### Mean nearest-neighbour distance and layer spacing of sheets that contain phosphorus

For 6 sheets that contain phosphorus, the mean nearest-neighbour distance and layer spacing were calculated at the LDA level using GPAW 26.7.0. The results are collected in the following table.

| crystal | form | mean nearest-neighbour distance (Å) | layer spacing (Å) |
|---|---|---|---|
| B3P2N | 2 layers | 1.5801 | 3.36 |
| BP | 5 layers | 1.8373 | 3.54 |
| CrPI | turned 180°, P over a hollow | 2.4481 | 5.71 |
| MoPBr | 2 layers | 2.4695 | 6.15 |
| TiPI | 2 layers | 2.5316 | 6.00 |
| SrPbPI | turned 180°, Pb over Sr | 2.9402 | 8.21 |

At one end of the layer spacing range stands SrPbPI with 8.21 Å. At the other end stands B3P2N with 3.36 Å. Crystals with a larger layer spacing tend to have a larger mean nearest-neighbour distance as well. Compare MoPBr and TiPI: the layer spacing is 6.15 Å for MoPBr and 6.00 Å for TiPI, so MoPBr has the larger layer spacing. Its mean nearest-neighbour distance, however, is smaller: 2.4695 Å against 2.5316 Å.